## Calculated densities of states near the Fermi level of crystals that contain copper

This table holds calculated densities of states near the Fermi level for 9 crystals that contain copper, obtained with WC in GPAW. Before these calculations, the crystal structures were relaxed with PBEsol. The mean atomic mass was derived from the formula rather than computed.

```
crystal,mean atomic mass (u),DOS within 0.2 eV of the Fermi level (states/eV per atom)
CsCuBr3 (P6_3/mmc),87,0.87
HfCuF6 (P-1),45,0.79
NiCu3 (Cu3Au type),62,0.52
SrCu5 (P6/mmm),68,0.45
AlCuIr (Fmmm),94,0.43
CuHgO (Cmme),93,0.37
Cu2Au (I4/mmm),108,0.29
CuAg2Sn (Pmn2_1),99,0.27
Cu3Au3Sn2 (Amm2),127,0.27
```

Crystals with a higher mean atomic mass mostly had a lower density of states near the Fermi level. A counterexample was CsCuBr3 compared with NiCu3. Its mean atomic mass of 87 u exceeded the 62 u of NiCu3, but its density of states near the Fermi level of 0.87 states/eV per atom was higher than the 0.52 states/eV per atom of NiCu3.